### Calculated densities of states near the Fermi level of crystals of two elements

Listed below are the densities of states near the Fermi level of 10 crystals of two elements, as calculated with r2SCAN+rVV10 using VASP. The crystal structures were relaxed beforehand with rev-vdW-DF2. The column for the mean atomic mass contains no calculated results, since this quantity is determined by the formula.

\begin{tabular}{lrr}
\hline
crystal & mean atomic mass (u) & DOS within 0.2 eV of the Fermi level (states/eV per atom) \\
\hline
Sn3C2 (Imm2) & 76.03 & 0.399 \\
Sn6O (P-31m) & 104.04 & 0.521 \\
SiC (NiAs type) & 20.05 & 0.095 \\
ReTe2 (P6\_3/mmc) & 147.14 & 0.814 \\
Si3C2 (Imm2) & 21.66 & 0.129 \\
Ga4O (P-43m) & 58.98 & 0.552 \\
GeS (NiAs type) & 52.34 & 0.115 \\
Si6O (P-31m) & 26.36 & 0.332 \\
Ge6O (P-31m) & 64.54 & 0.477 \\
VS2 (P6\_3/mmc) & 38.35 & 0.175 \\
\hline
\end{tabular}

Where the density of states near the Fermi level is higher, the mean atomic mass is mostly higher too. Counter to this tendency, the mean atomic mass of Ga4O (58.98 u) is lower than that of Sn3C2 (76.03 u), even though the density of states near the Fermi level of Ga4O is higher (0.552 states/eV per atom vs 0.399 states/eV per atom). The tendency is also not followed by Si6O and GeS. A higher density of states near the Fermi level is computed for Si6O (0.332 states/eV per atom) than for GeS (0.115 states/eV per atom), whereas the mean atomic mass of Si6O, 26.36 u, is lower than that of GeS, 52.34 u. A monotonic increase of the density of states near the Fermi level is found down the group in the series Si6O 0.332 states/eV per atom, Ge6O 0.477 states/eV per atom, Sn6O 0.521 states/eV per atom. The density of states near the Fermi level is highest for ReTe2 (0.814 states/eV per atom) and lowest for SiC (0.095 states/eV per atom). The mean density of states near the Fermi level amounts to 0.185 states/eV per atom for the 3 crystals that contain silicon and to 0.436 states/eV per atom for all other crystals in the table.